**Calculated electron affinity, surface energy and minimum direct gap for films that contain oxygen**

We calculated electron affinity, surface energy and minimum direct gap for 13 films that contain oxygen with PBEsol, using SIESTA. The table gives the results.

| crystal | crystal structure | film | electron affinity (eV) | surface energy (J/m²) | minimum direct gap (eV) |
|---|---|---|---|---|---|
| Na2SO4(010) | Fddd | 9.8 Å | 1.831 | 0.51 | 4.5 |
| Li4WO4(101) | I4/m | 5.8 Å | 2.113 | 0.67 | 1.3 |
| BaHfAg2O4(010) | C2/m | 6.8 Å | 2.478 | 0.48 | 2.2 |
| LaNbO4(001) | I4_1/a | 14.7 Å | 2.950 | 0.79 | 3.8 |
| TaAgO3(11-20) | R-3c | 5.5 Å | 3.376 | 0.90 | 2.5 |
| KIO3(010) | P2_1/m | 9.6 Å | 3.845 | 0.22 | 2.8 |
| LiNbO3(11-20) | R3c | 10.3 Å | 3.905 | 1.22 | 3.0 |
| BaNiO3(11-20) | P6_3mc | 8.4 Å | 4.152 | 1.07 | 0.6 |
| Ga2O3(0001) | R-3c | 13.5 Å | 4.153 | 1.23 | 2.8 |
| Al3GaO6(11-20) | R-3 | 7.3 Å | 4.394 | 1.92 | 3.0 |
| SiGeO4(001) | P2_1/c | 9.4 Å | 4.608 | 1.91 | 2.5 |
| AlInO3(11-20) | R3c | 5.2 Å | 4.803 | 1.40 | 1.7 |
| In2O3(0001) | R-3c | 12.3 Å | 5.424 | 1.27 | 1.2 |

- Al3GaO6(11-20) has the highest surface energy in the table, 1.92 J/m². The lowest surface energy, 0.22 J/m², belongs to KIO3(010).
- The surface energy and the electron affinity largely follow each other: a higher surface energy usually comes with a larger electron affinity.
- Li4WO4(101) departs from this. Its surface energy is higher than that of KIO3(010) (0.67 J/m² against 0.22 J/m²), yet its electron affinity is smaller (2.113 eV against 3.845 eV).